### Computed minimum direct gap, elastic constant C13, effective electron mass and effective hole mass for crystals that contain sulfur

We collect here the minimum direct gap, elastic constant C13, effective electron mass and effective hole mass of 10 crystals that contain sulfur. r2SCAN+rVV10 calculations in VASP provide every value.

```
crystal	structure	minimum direct gap (eV)	C13 (GPa)	electron mass (mₑ)	hole mass (mₑ)
HfSeS	P3m1	1.9	9	0.57	0.32
ZrS2	P6_3mc	1.8	10	0.71	0.83
PtSnS4	P3m1	1.8	16	0.53	1.22
MoS2	P6_3/mmc	1.7	11	0.63	0.73
ZrHfSeS3	P3m1	1.6	9	0.58	0.33
W3MoS8	P-6m2	1.5	10	0.65	0.70
PtS2	P6_3mc	1.3	22	0.32	1.95
Cd2SeS	P-4m2	1.2	53	0.12	0.29
LuHS	P4/nmm	0.7	62	0.35	0.72
LaHS	P4/nmm	0.3	60	0.43	0.50
```

A higher elastic constant C13 usually goes with a smaller minimum direct gap, although the trend is not strict. One exception involves PtSnS4 and ZrHfSeS3. Although PtSnS4 has the higher elastic constant C13, with 16 GPa against 9 GPa, its minimum direct gap of 1.8 eV is larger than that of ZrHfSeS3, 1.6 eV.